## Crystals of four elements: density, volume per atom, minimum direct gap and effective electron mass

The data set covers 10 crystals of four elements. For each of them it gives the density, volume per atom, minimum direct gap and effective electron mass, calculated with LDA using CP2K 2026.2.

| crystal | density (g/cm³) | volume per atom (Å³) | minimum direct gap (eV) | electron mass (mₑ) |
|---|---|---|---|---|
| Al5InSb4As2 (Cm) | 4.537 | 27.039 | 0.576 | 0.14 |
| Mg2AlAgSe4 (I-42m) | 4.198 | 24.689 | 1.583 | 0.15 |
| Al4SbAs2P (P-42m) | 3.685 | 23.123 | 0.634 | 0.20 |
| Al2GaInN4 (Pm) | 5.273 | 11.594 | 1.793 | 0.21 |
| ScAl4GaN6 (Cm) | 3.896 | 10.891 | 3.658 | 0.32 |
| MgZnPI (Pmm2) | 3.831 | 26.826 | 1.902 | 0.33 |
| Y2ScInN4 (R-3m) | 6.408 | 12.751 | 1.387 | 0.38 |
| ScAlGaN3 (Imm2) | 5.357 | 9.489 | 1.984 | 0.47 |
| Sc2AlIn2N5 (R3m) | 6.317 | 10.950 | 2.338 | 0.57 |
| CaZrI2O2 (P4mm) | 5.442 | 21.213 | 2.181 | 0.71 |

Sorting by minimum direct gap brings out a trend: the effective electron mass is mostly larger where the minimum direct gap is larger, even if not in every case. For ScAl4GaN6 and ScAlGaN3 the tendency is reversed: minimum direct gap 3.658 eV against 1.984 eV, effective electron mass 0.32 mₑ against 0.47 mₑ, so ScAl4GaN6 has the larger minimum direct gap but the smaller effective electron mass. At the top end of the minimum direct gap range stands ScAl4GaN6 with 3.658 eV. The bottom end is Al5InSb4As2 with 0.576 eV.